Listed below are 8 crystals that contain carbon, each with its formation energy and minimum direct gap, all calculated with LAK as implemented in VASP.

```
crystal   structure  formation energy (eV/atom)  minimum direct gap (eV)
Ge3C5         P-43m                        0.73                      2.3
GeSiC2          R3m                        0.06                      3.6
HfSiC2        P-4m2                       -0.08                      0.3
SiC7          P-43m                        0.43                      3.7
CuTeCN       P6_3mc                        0.24                      1.5
KTeCN          Pbcm                       -0.33                      3.3
BaMgC2O6       R-3m                       -2.41                      4.8
B4C            R-3m                       -0.08                      2.0
```

No clear relation between the formation energy and the minimum direct gap is evident in this table. At the extremes of the table are BaMgC2O6, whose minimum direct gap of 4.8 eV is the largest minimum direct gap listed, and HfSiC2, whose minimum direct gap of 0.3 eV is the smallest minimum direct gap.